This report covers 17 point defects in crystals that contain silicon. Their maximum gap near the Fermi level and distance to the site's neighbours were obtained from PBE calculations carried out with the unnamed code.

```
crystal    crystal structure                      defect  max. gap near the Fermi level (eV)  mean distance to neighbours (Å)
SiO2                  P3_121                    8.33% Al                               5.374                            1.743
HfSiO4              I4_1/amd   N-doped, cell of 36 atoms                               3.841                            1.718
Si3GeO8                 Immm  Al-doped, cell of 36 atoms                               3.480                            1.888
Si2N2O                Cmc2_1   C-doped, cell of 40 atoms                               3.470                            1.817
Mg2SiSnO6                 R3  Ge-doped, cell of 70 atoms                               3.360                            1.935
Si3SnO8                 Immm                    8.33% Ga                               3.159                            1.976
Si3Ge3N8                  Pm  Al-doped, cell of 28 atoms                               3.073                            1.846
SiC                   P6_3mc  Al-doped, cell of 32 atoms                               2.050                            1.986
SnSiO4                  Cmmm  Nb-doped, cell of 24 atoms                               2.021                            2.043
Si2GeN4                 Imma   O-doped, cell of 28 atoms                               1.741                            2.041
Ge2SiN4                   Pm                    16.7% Sb                               1.542                            2.085
Si2SnC3                   Cm  Ga-doped, cell of 24 atoms                               1.043                            2.064
Si7GeC8                  R3m                     12.5% N                               0.866                            1.934
GaCuSiO4                  Cc  Pb-doped, cell of 42 atoms                               0.769                            2.392
Si7SnC8                  R3m                     3.12% B                               0.552                            1.957
TiSiC2                   R3m  As-doped, cell of 48 atoms                               0.482                            2.417
Si7Ge8Sn                  Cm  Al-doped, cell of 32 atoms                               0.276                            2.477
```

Most crystals with a larger maximum gap near the Fermi level show a smaller distance to the site's neighbours, but this holds as a tendency rather than a rule. The tendency does not hold for Al-doped SiC and Si7GeC8 with 12.5% N. The maximum gap near the Fermi level of Al-doped SiC is larger, 2.050 eV compared with 0.866 eV, but its distance to the site's neighbours, 1.986 Å, is larger than that of Si7GeC8 with 12.5% N, 1.934 Å. The largest distance to the site's neighbours belongs to Al-doped Si7Ge8Sn (2.477 Å), the smallest distance to the site's neighbours to N-doped HfSiO4 (1.718 Å).